# Computed longitudinal speed of sound, shear modulus and density for a set of crystals of three elements

For 6 crystals of three elements, the longitudinal speed of sound, shear modulus and density were calculated with LDA in CP2K 2026.2. The values are given below.

```
crystal,longitudinal speed of sound (km/s),shear modulus (GPa),density (g/cm³)
Al2HgTe4 (P-42m),3.3,18.2,5.856
ZnCd2Se3 (Imm2),3.9,20.4,5.727
GaInS3 (R32),5.2,29.4,4.769
AlIn3P4 (P-4m2),5.3,37.0,4.365
AlInS3 (P6_3/mmc),5.8,34.6,3.956
Al2AsP (P3m1),6.7,44.4,3.140
```

Sorted by the longitudinal speed of sound, the crystals stand in exactly the reverse order of that by the density. LDA usually gives volumes slightly smaller than measured, and so densities slightly too high.